### Calculated effective hole mass and density for crystals of space group R3m that contain phosphorus

Listed are 14 crystals of space group R3m that contain phosphorus with their effective hole mass and density, as calculated in VASP with PBEsol. Whether every crystal listed here can actually be made was not established by these calculations. Some are known only as calculated structures.

<table>
<tr><th>crystal</th><th>hole mass (mₑ)</th><th>density (g/cm³)</th></tr>
<tr><td>Ga5As4P</td><td>0.10</td><td>5.1</td></tr>
<tr><td>Ga4As3P</td><td>0.10</td><td>5.0</td></tr>
<tr><td>B5As4P</td><td>0.24</td><td>4.8</td></tr>
<tr><td>In4CdP4S</td><td>0.14</td><td>4.8</td></tr>
<tr><td>AlGa6As5P2</td><td>0.14</td><td>4.8</td></tr>
<tr><td>Ga7AsP6</td><td>0.23</td><td>4.3</td></tr>
<tr><td>Ga3BP4</td><td>0.23</td><td>4.0</td></tr>
<tr><td>Al4InAs3P2</td><td>0.25</td><td>3.7</td></tr>
<tr><td>Al7As6P</td><td>0.26</td><td>3.5</td></tr>
<tr><td>Al5As4P</td><td>0.26</td><td>3.5</td></tr>
<tr><td>Al3B2As2P3</td><td>0.34</td><td>3.2</td></tr>
<tr><td>Al5B2P7</td><td>0.34</td><td>2.5</td></tr>
<tr><td>K4CdAsP</td><td>2.00</td><td>2.4</td></tr>
<tr><td>CaPCN</td><td>0.44</td><td>2.1</td></tr>
</table>

The series B5As4P 0.24 mₑ, Al5As4P 0.26 mₑ, Ga5As4P 0.10 mₑ replaced one element by the next in its group, and the effective hole mass changed direction along the way. In most pairs of crystals, the one with the higher density had the smaller effective hole mass. B5As4P and Ga7AsP6 did not fit the tendency. B5As4P had the higher density, 4.8 g/cm³ against 4.3 g/cm³, and still the larger effective hole mass, 0.24 mₑ against 0.23 mₑ.